For 10 crystals that contain titanium, the minimum optical phonon frequency and formation energy given below were computed with MACE at the MACE-MPA-0 level.

\begin{tabular}{lrr}
\hline
crystal & min. optical phonon at Γ (cm⁻¹) & formation energy (eV/atom) \\
\hline
TiTaMo2 (P2/m) & 134 & -0.0913 \\
TiCo2Pd (P4mm) & 103 & -0.1577 \\
TiWN2 (R-3m) & -80 & -0.8995 \\
TiAlRhIr (P4mm) & 98 & -0.9469 \\
Zr2HfTiSe8 (P-4m2) & -62 & -0.9612 \\
MgTiS3 (Cm) & -32 & -1.2343 \\
TiTaPb2O6 (P4/mmm) & -36 & -2.3609 \\
Ca2TiRuO6 (Pmm2) & 39 & -2.5358 \\
CaTi2ZnO6 (P4/mmm) & -159 & -2.6254 \\
CaMgTi2O6 (I-42m) & -204 & -3.0729 \\
\hline
\end{tabular}

With some exceptions, the crystals with a higher minimum optical phonon frequency also show a higher formation energy. This tendency is not without exceptions. Although Ca2TiRuO6 has the higher minimum optical phonon frequency (39 cm⁻¹ against −80 cm⁻¹ for TiWN2), its formation energy of −2.5358 eV/atom is lower than that of TiWN2, −0.8995 eV/atom. Of all entries, TiTaMo2 shows the highest minimum optical phonon frequency, 134 cm⁻¹, whereas the minimum optical phonon frequency of CaMgTi2O6, −204 cm⁻¹, is the lowest. In the phonon table, negative frequencies denote imaginary modes, which indicate that the structure is not dynamically stable in this form.